Crystals that contain manganese: net spin moment per atom and degree of spin polarisation near the Fermi level

Using FLEUR with PBE, we calculated the net spin moment per atom and degree of spin polarisation near the Fermi level for 12 crystals that contain manganese. The table shows what came out. All structures used here had first been relaxed with PBEsol. We list the mean atomic mass for reference. It is worked out from the formula, not from the calculations.

```
crystal      structure  net moment per atom (μB)  mean atomic mass (u)  degree of spin polarisation (%)
MnFePt6          Fm-3m                      1.08                   160                             2.07
Sr2MnCoO6       P4/mmm                      0.52                    39                             9.51
MnFePd6          Fm-3m                      1.09                    94                            19.71
MnCoCu5Pd         Pmm2                      0.64                    67                            32.96
MnFeNi6          Fm-3m                      1.23                    58                            33.57
Mn2P             P-62m                      1.12                    47                            39.44
CeMnSbO         P4/nmm                      0.63                    83                            50.53
MnAlFeAs          P2_1                      0.77                    53                            59.14
Mn2PdSe2S         P3m1                      1.33                    68                            66.56
Mn5Co4Pd        P4/mmm                      2.09                    62                            69.31
Mn3AlIr4         Im-3m                      1.49                   120                            90.61
Mn3Ni2PtSb3       P3m1                      1.33                    94                            92.07
```

Of the crystals in the table, Mn3Ni2PtSb3 has the highest degree of spin polarisation near the Fermi level, at 92.07 %, and MnFePt6 has the lowest degree of spin polarisation near the Fermi level, at 2.07 %. Crystals with a larger net spin moment per atom mostly have a higher degree of spin polarisation near the Fermi level as well. MnFePd6 and CeMnSbO go against this. Although MnFePd6 has the larger net spin moment per atom of the two, 1.09 μB against 0.63 μB, its degree of spin polarisation near the Fermi level is lower, 19.71 % against 50.53 %. The series MnFeNi6 33.57 %, MnFePd6 19.71 %, MnFePt6 2.07 % swaps one element for the next one down its group, and each step lowers the degree of spin polarisation near the Fermi level. Averaged over the 4 crystals that contain iron, the degree of spin polarisation near the Fermi level is 28.62 %. For the rest it is 56.37 %.